### Computed density of states near the Fermi level and work function of films that contain phosphorus

Below are 18 films that contain phosphorus. Their density of states near the Fermi level and work function come from r2SCAN calculations carried out in VASP. Before these calculations, the crystal structures had been relaxed with PBE.

```
crystal,crystal structure,film,DOS within 0.2 eV of the Fermi level (states/eV per atom),work function (eV)
MoP(11-20),WC type,9.7 Å,0.82,4.6
Mo2AsP(100),Pmn2_1,8.3 Å,0.74,4.4
TaNbAsP(010),Imm2,8.5 Å,0.68,4.7
NbMnP(010),Pnma,3.6 Å,0.66,4.3
LaNi2P2(100),I4/mmm,8.0 Å,0.65,3.9
LaRu2P2(100),I4/mmm,8.1 Å,0.61,4.1
TaNb3AsP3(010),Cm,6.7 Å,0.54,4.8
MoAsP(110),Cmc2_1,12.4 Å,0.46,5.0
Ta2AsP(010),Imm2,6.8 Å,0.44,4.9
NbPS(001),Immm,18.0 Å,0.40,5.2
TaNb5P6(010),Imm2,15.1 Å,0.38,4.7
Ni2Ir4P3(111),–,"10 Å, Ni at the surface",0.37,4.4
Li2GaPTe(110),P4/mmm,7.7 Å,0.37,4.7
Ir2P(111),antifluorite,19.4 Å,0.34,5.0
In6Sb5P(10-10),P-3m1,7.3 Å,0.34,4.3
TaPO(010),P2_1/c,8.5 Å,0.26,4.5
B4AsPN2(11-20),P3m1,4.4 Å,0.09,5.2
ScP(001),rock salt,10.6 Å,0.08,4.4
```

MoP(11-20) has the highest density of states near the Fermi level in the table, 0.82 states/eV per atom, and ScP(001) the lowest, 0.08 states/eV per atom. In this table, the density of states near the Fermi level and the work function show no clear relation. Of the crystals listed, 3 contain molybdenum. Their mean density of states near the Fermi level is 0.67 states/eV per atom, compared with 0.41 states/eV per atom for the others.